### Density, elastic constant C12, volume per atom and elastic constant C44 of crystals that contain thorium

Tabulated are calculated density, elastic constant C12, volume per atom and elastic constant C44 (SevenNet-0, SevenNet) for 17 crystals that contain thorium.

```
crystal	density (g/cm³)	C12 (GPa)	volume per atom (Å³)	C44 (GPa)
ThSbTe (P4/nmm)	8.83	61.4	30.2	23.20
ThNi2 (cubic Laves)	11.87	121.3	16.3	13.32
ThNa2F6 (P-62m)	5.31	41.3	13.6	22.20
ThSbS (P4/nmm)	8.32	97.9	25.7	18.04
ThSbSe (P4/nmm)	8.89	79.0	26.9	19.75
ThCs2F6 (P-62m)	5.63	34.0	20.1	10.25
ThAlRh (P-62m)	9.64	104.2	20.8	18.77
ThK2F6 (P-62m)	4.73	32.0	16.5	12.70
ThPb3 (Cu3Au type)	11.85	58.2	29.9	19.79
ThOs2Ge2 (I4/mmm)	13.48	116.3	18.7	15.25
Th2Al (I4/mcm)	9.63	71.6	28.2	16.85
ThPd2Ge2 (I4/mmm)	10.15	89.7	19.3	12.88
ThSn3 (Cu3Au type)	9.06	57.8	27.0	21.01
ThRh3 (Cu3Au type)	12.66	137.1	17.7	36.02
ThRb2F6 (P-62m)	5.27	32.3	18.1	12.86
ThPt3 (Cu3Au type)	17.79	150.0	19.1	37.20
Th2BiPTe2 (P-4m2)	9.22	64.1	28.8	19.15
```

The elastic constant C12 is highest for ThPt3, at 150.0 GPa, and lowest for ThK2F6, at 32.0 GPa. A higher elastic constant C12 tends to go with a higher density. One departure: ThSbS exceeds ThPb3 in elastic constant C12 (97.9 GPa against 58.2 GPa), while its density of 8.32 g/cm³ is lower than the 11.85 g/cm³ of ThPb3.